### Results for crystals of three elements: density and volume per atom

We calculated the density and volume per atom of 19 crystals of three elements with PBEsol. The runs were done in VASP 6.6.1. The table below collects the results. The calculations do not produce the mean atomic mass. We obtain it from the formula of each crystal.

| crystal | mean atomic mass (u) | density (g/cm³) | volume per atom (Å³) |
|---|---|---|---|
| NaHSe (Pbcm) | 34 | 3.040 | 18.7 |
| NbSi4C5 (I-4m2) | 27 | 3.961 | 11.1 |
| Ti3Al8Mo (Imm2) | 38 | 4.103 | 15.4 |
| LiGaSe2 (P-4m2) | 59 | 4.283 | 22.7 |
| Mg3Te2S (Immm) | 60 | 4.352 | 22.9 |
| ZnBe3Se4 (P3m1) | 51 | 4.638 | 18.3 |
| LiInTe2 (R3m) | 94 | 4.914 | 31.8 |
| V2AlB2 (Cmmm) | 30 | 4.970 | 10.1 |
| CsPbI3 (Pnma) | 144 | 5.461 | 43.8 |
| Zn2CdTe3 (I-4m2) | 104 | 5.784 | 29.9 |
| AlGa7N8 (P3m1) | 39 | 5.786 | 11.2 |
| KRhO2 (R-3m) | 44 | 5.830 | 12.4 |
| Zn4CdO5 (Cm) | 45 | 5.982 | 12.6 |
| CsAuO (I4/mmm) | 115 | 7.330 | 26.1 |
| AlAg2Sn (P-6m2) | 90 | 7.366 | 20.4 |
| RbIn6Ni4 (P-6m2) | 92 | 7.922 | 19.2 |
| NdFeNi4 (P-6m2) | 72 | 8.941 | 13.5 |
| ZrIrP2 (P4/nmm) | 86 | 9.178 | 15.6 |
| Ni3RhRu (Cm) | 76 | 10.863 | 11.6 |

CsPbI3 has the largest volume per atom in the table, at 43.8 Å³. V2AlB2 has the smallest, at 10.1 Å³. Crystals with a higher mean atomic mass tend to have a larger volume per atom. The trend is not strict. Ni3RhRu and NaHSe run against this trend. Ni3RhRu has the higher mean atomic mass (76 u against 34 u). Yet its volume per atom is smaller (11.6 Å³ against 18.7 Å³). We separate the 3 crystals that contain tellurium from the rest. Their mean volume per atom is 28.2 Å³, against 17.7 Å³ for the others.